## Crystals of the CsCl type compared by density and degree of spin polarisation near the Fermi level

GPAW 26.7.0 calculations at the PBEsol level gave the density and degree of spin polarisation near the Fermi level of the 6 crystals of the CsCl type listed here.

```
crystal  density (g/cm³)  degree of spin polarisation (%)
TaCo                14.1                                5
MnZn                 7.9                               56
CePt                12.9                               56
FePt                15.1                               81
CoPt                16.0                               82
MnAl                 5.5                               83
```

- The density is highest for CoPt (16.0 g/cm³) and lowest for MnAl (5.5 g/cm³).
- There is no evident relation between density and degree of spin polarisation near the Fermi level in these data.
- The density averages 14.7 g/cm³ over the 3 crystals that contain platinum and 9.2 g/cm³ over all others.